# Band gap and electron affinity of films that contain nitrogen

This table contains calculated values of the band gap and electron affinity for 16 films that contain nitrogen. The calculations were made with PBE0@PBE in GPAW. All structures had been relaxed with r2SCAN before the values were calculated.

```
crystal         crystal structure    film  band gap (eV)  electron affinity (eV)
Ge3N4(0001)                P6_3/m   4.6 Å            2.3                   5.036
AlGaIn4N6(010)                 Cm  10.2 Å            2.3                   3.966
Al2GaInN4(010)                 Cm   4.8 Å            2.9                   3.538
AlGa4InN6(010)                 Cm   4.9 Å            3.1                   3.779
HfMoN2O2(001)                C2/m  13.0 Å            3.2                   4.995
Al2InN3(110)               Cmc2_1   9.8 Å            3.5                   3.130
AlGaInN3(001)                P2_1   9.8 Å            3.5                   3.824
TaNO(001)                  P2_1/c   7.7 Å            3.9                   4.055
Ga3AlN4(010)                   Cm   7.9 Å            3.9                   3.064
Ge2N2O(110)                Cmc2_1  14.8 Å            4.3                   3.564
CaCd2C3N6(010)               C2/m  16.0 Å            4.4                   1.992
BN(110)               zinc blende   7.7 Å            4.6                   3.242
HfNbNO3(100)                 P2_1  14.9 Å            4.8                   3.427
Li2CN2(100)                I4/mmm   7.3 Å            5.2                   0.846
LiSi2N3(110)               Cmc2_1   4.6 Å            5.3                   1.194
H4BrN(110)                  P-43m   5.6 Å            5.7                   1.245
```

Averaged over the 5 crystals that contain indium, the band gap is 3.1 eV. Over the other crystals it is 4.3 eV. A tendency is seen for the electron affinity to be smaller in crystals whose band gap is larger. This does not hold for TaNO(001) and Al2GaInN4(010). The band gap of TaNO(001) is larger, 3.9 eV against 2.9 eV, while its electron affinity is larger, 4.055 eV against 3.538 eV.